For 13 crystals of space group R3m that contain arsenic, the table gives the density, minimum optical phonon frequency, elastic constant C11 and elastic constant C13 as calculated with PET-OMAD-S. The calculations were run in UPET.

| crystal | density (g/cm³) | min. optical phonon at Γ (cm⁻¹) | C11 (GPa) | C13 (GPa) |
|---|---|---|---|---|
| HgSnAsN | 7.99 | 20 | 62 | 68 |
| MgIrAs2 | 6.56 | 41 | 96 | 56 |
| CdSnAsN | 6.36 | 42 | 63 | 61 |
| ZnSnAsN | 6.06 | 64 | 97 | 64 |
| Al2Ga5Bi3As4 | 5.98 | 22 | 83 | 29 |
| Ga2In3Sb3As2 | 5.57 | 27 | 75 | 30 |
| Ga4In3As7 | 5.42 | 26 | 102 | 31 |
| ZnGa4As4S | 5.08 | 41 | 122 | 32 |
| AlGa4As5 | 4.96 | 41 | 121 | 32 |
| LiAsSe2 | 4.83 | 68 | 89 | 19 |
| Al3GaSb2As2 | 4.35 | 43 | 100 | 31 |
| Al3Ga2As5 | 4.33 | 45 | 122 | 33 |
| GaAl3As4 | 4.09 | 50 | 123 | 34 |

The highest elastic constant C11 in the table belongs to GaAl3As4 (123 GPa), and the lowest to HgSnAsN (62 GPa). As a general tendency, the density and the elastic constant C11 move in opposite directions: crystals whose density is higher usually have a lower elastic constant C11.

This does not hold for MgIrAs2 and Ga2In3Sb3As2. Although MgIrAs2 has the higher density of the two (6.56 g/cm³ against 5.57 g/cm³), its elastic constant C11 is higher, at 96 GPa against 75 GPa. A steady fall in the elastic constant C11 is seen in the series ZnSnAsN 97 GPa, CdSnAsN 63 GPa, HgSnAsN 62 GPa, where one element is replaced by the next one down its group. Calculations of this kind do not show whether all of these crystals can be made, and some of them exist only on paper.